This report covers 17 films with (010) faces. Their mean nearest-neighbour distance and surface energy were obtained from SevenNet-l3i5 calculations carried out in SevenNet and are given in the following table.

\begin{tabular}{lrrrr}
\hline
crystal & crystal structure & film & mean nearest-neighbour distance (Å) & surface energy (J/m²) \\
\hline
TiO2(010) & Pbca & 13.9 Å & 1.871 & 0.805 \\
Ta2O5(010) & Pmmn & 13.1 Å & 1.928 & 0.665 \\
TiIrO4(010) & Cmmm & 13.1 Å & 1.939 & 0.671 \\
ZrHfO4(010) & Pc & 5.0 Å & 2.018 & 1.442 \\
Na2LiRh3O6(010) & C2/m & 9.4 Å & 2.085 & 1.311 \\
Hf2TiCN2(010) & Imm2 & 4.5 Å & 2.102 & 1.390 \\
TaNb2C3(010) & Immm & 6.7 Å & 2.187 & 1.733 \\
Co2AsP(010) & Pmn2\_1 & 10.4 Å & 2.245 & 1.429 \\
NiGe(010) & Pnma & 6.9 Å & 2.339 & 1.224 \\
NiPdSiGe(010) & Pmn2\_1 & 5.7 Å & 2.384 & 1.018 \\
Ga3SbAs2(010) & Imm2 & 12.5 Å & 2.510 & 0.557 \\
YNi(010) & Pnma & 8.2 Å & 2.573 & 0.938 \\
Zr2ZnNiGe2(010) & Immm & 3.8 Å & 2.592 & 1.543 \\
Mg2SnS3(010) & Immm & 13.7 Å & 2.626 & 0.150 \\
NbW2Mo2(010) & Cm & 6.8 Å & 2.687 & 2.707 \\
WMo2(010) & Fmmm & 8.9 Å & 2.693 & 2.833 \\
Ag2Te(010) & P2\_1/c & 9.1 Å & 2.793 & 0.110 \\
\hline
\end{tabular}

For these crystals, surface energy and mean nearest-neighbour distance appear to vary independently of each other. The surface energy ranges from 0.110 J/m² for Ag2Te(010) to 2.833 J/m² for WMo2(010).